The table below lists the work function, band gap and surface energy of 16 films with (11-20) faces, calculated with PBE in Quantum ESPRESSO.

| crystal | crystal structure | film | work function (eV) | band gap (eV) | surface energy (J/m²) |
|---|---|---|---|---|---|
| Sc2TaNbN4(11-20) | P-6m2 | 6.2 Å | 3.334 | 0.000 | 2.725 |
| Zr3NbC4(11-20) | R-3m | 8.2 Å | 3.415 | 0.000 | 3.094 |
| Zr2CS(11-20) | P6_3/mmc | 5.1 Å | 3.436 | 0.000 | 2.145 |
| ScVC2(11-20) | R-3m | 9.2 Å | 3.489 | 0.000 | 2.355 |
| ZrTiN2(11-20) | P-6m2 | 7.7 Å | 3.597 | 0.000 | 2.408 |
| YInN2(11-20) | R-3m | 5.2 Å | 3.634 | 0.000 | 1.907 |
| RhGe(11-20) | wurtzite | 5.6 Å | 4.325 | 0.000 | 0.470 |
| Cu(11-20) | hcp | 5.1 Å | 4.393 | 0.000 | 1.558 |
| GeSnC2(11-20) | R3m | 5.1 Å | 4.397 | 0.000 | 0.642 |
| Ni3N(11-20) | P6_322 | 9.2 Å | 4.538 | 0.000 | 1.751 |
| SiC(11-20) | R-3m | 10.8 Å | 4.792 | 0.000 | 2.409 |
| Fe2TeSe(11-20) | P-6m2 | 8.0 Å | 4.959 | 0.000 | 0.416 |
| Si2GeC(11-20) | P3m1 | 5.3 Å | 5.112 | 0.000 | 1.012 |
| Pt(11-20) | hcp | 9.7 Å | 5.244 | 0.000 | 1.713 |
| NiHI(11-20) | P6_3/mmc | 8.8 Å | 5.248 | 0.000 | 0.228 |
| Li2IrReO6(11-20) | R-3 | 10.3 Å | 5.528 | 0.000 | 1.162 |

The highest surface energy in the table, 3.094 J/m², is found for Zr3NbC4(11-20). At the other end, NiHI(11-20) has the lowest surface energy, 0.228 J/m². Crystals with a larger work function tend to have a lower surface energy, though not without exceptions. Compare Pt(11-20) and RhGe(11-20). The work function of Pt(11-20) (5.244 eV) is larger than that of RhGe(11-20) (4.325 eV), but the surface energy of Pt(11-20) (1.713 J/m²) is higher than that of RhGe(11-20) (0.470 J/m²). SiC(11-20) and YInN2(11-20) also go against the tendency: SiC(11-20) has the larger work function (4.792 eV against 3.634 eV), yet its surface energy is higher than that of YInN2(11-20) (2.409 J/m² against 1.907 J/m²).